## Crystals of space group Pm-3m: density and bulk modulus

Calculations with AM05, run in SIESTA 5.4.2, provide the density and bulk modulus of the 6 crystals of space group Pm-3m in the table below.

```
crystal   density (g/cm³)  bulk modulus (GPa)
HfTa3C4            14.298                 328
Ta3NbC4            12.986                 345
La4Bi3Sb            7.744                  52
SbO                 6.730                 111
La4SbAs3            6.226                  62
RbNa3F4             2.933                  39
```

The bulk modulus and the density tend to rise together: a higher bulk modulus usually comes with a higher density. Compare Ta3NbC4 with HfTa3C4: the bulk modulus is 345 GPa for Ta3NbC4 and 328 GPa for HfTa3C4, while the density is 12.986 g/cm³ and 14.298 g/cm³. So the crystal with the higher bulk modulus here has the lower density.